Summary of maximum atomic spin moment and maximum gap near the Fermi level in point defects in crystals that contain oxygen

For 15 point defects in crystals that contain oxygen, we calculated the maximum atomic spin moment and maximum gap near the Fermi level with revTPSS, using VASP, and collect the results here. All crystal structures used here come from an earlier relaxation with PBE.

| crystal | crystal structure | defect | max. spin moment of an atom (μB) | max. gap near the Fermi level (eV) |
|---|---|---|---|---|
| LuYO3 | R32 | Y vacancy, cell of 29 atoms | 0.607 | 3.6 |
| Rb3NbO8 | I-42m | Rb vacancy (8-fold site), cell of 23 atoms | 0.099 | 2.7 |
| TaNbAl2N4O2 | P1 | 25% C | 0.330 | 1.1 |
| MgZnO2 | P3m1 | 16.7% N, +2.4% biaxial strain in the (0001) plane | 0.462 | 0.9 |
| Mg3ZnO4 | Pm-3m | Zn vacancy, cell of 31 atoms | 0.134 | 2.9 |
| SrCaW2O8 | I-4 | Ta-doped, cell of 24 atoms | 0.165 | 4.0 |
| Nb2O5 | C2/c | Nb vacancy, cell of 27 atoms | 1.243 | 1.6 |
| Hf2GeO6 | C222 | 16.7% N | 0.541 | 2.8 |
| CuScO2 | R-3m | H interstitial, cell of 29 atoms | 0.197 | 0.9 |
| YNbO4 | C2/c | 12.5% N | 0.490 | 2.1 |
| NaCuO2 | C2/m | 16.7% F | 0.296 | 1.6 |
| MgCd2O3 | P-3m1 | Cd vacancy, cell of 23 atoms | 0.248 | 0.6 |
| MgZnCdO3 | P-3m1 | Mg vacancy, cell of 47 atoms | 0.197 | 0.4 |
| Mg3Zn2CdO6 | Pm | Zn vacancy (site 2 of 2), cell of 23 atoms | 0.408 | 1.2 |
| TiMnO3 | R-3 | Mn vacancy, cell of 39 atoms | 4.317 | 1.0 |

In this set, the maximum gap near the Fermi level is largest for Ta-doped SrCaW2O8 (4.0 eV) and smallest for the Mg vacancy in MgZnCdO3 (0.4 eV). Within this set, maximum atomic spin moment and maximum gap near the Fermi level appear unrelated. Taken as a group, the 3 crystals that contain cadmium have a mean maximum gap near the Fermi level of 0.7 eV, while the others have one of 2.1 eV.